## Computed mean nearest-neighbour distance and elastic constant C13 for crystals of space group I-4 that contain nitrogen

All entries are calculated values: the mean nearest-neighbour distance and elastic constant C13 of 10 crystals of space group I-4 that contain nitrogen, computed with PET-OMat-S using UPET.

| crystal | mean nearest-neighbour distance (Å) | C13 (GPa) |
|---|---|---|
| HfSn5N8 | 2.063 | 87.29 |
| HfGe5N8 | 1.872 | 133.47 |
| Zr5SiN8 | 1.939 | 62.53 |
| ScAl2GaN4 | 1.944 | 133.73 |
| HfC5N8 | 1.403 | 84.16 |
| SiGe5N8 | 1.819 | 148.79 |
| HfSi5N8 | 1.766 | 171.63 |
| SnC5N8 | 1.399 | 76.36 |
| ZrSi5N8 | 1.767 | 171.53 |
| Mg2SiSnN4 | 1.898 | 118.93 |

Neither a rising nor a falling trend of the mean nearest-neighbour distance with the elastic constant C13 can be identified in these data. Down the group, the mean nearest-neighbour distance rises at each step: HfC5N8 1.403 Å, HfSi5N8 1.766 Å, HfGe5N8 1.872 Å, HfSn5N8 2.063 Å.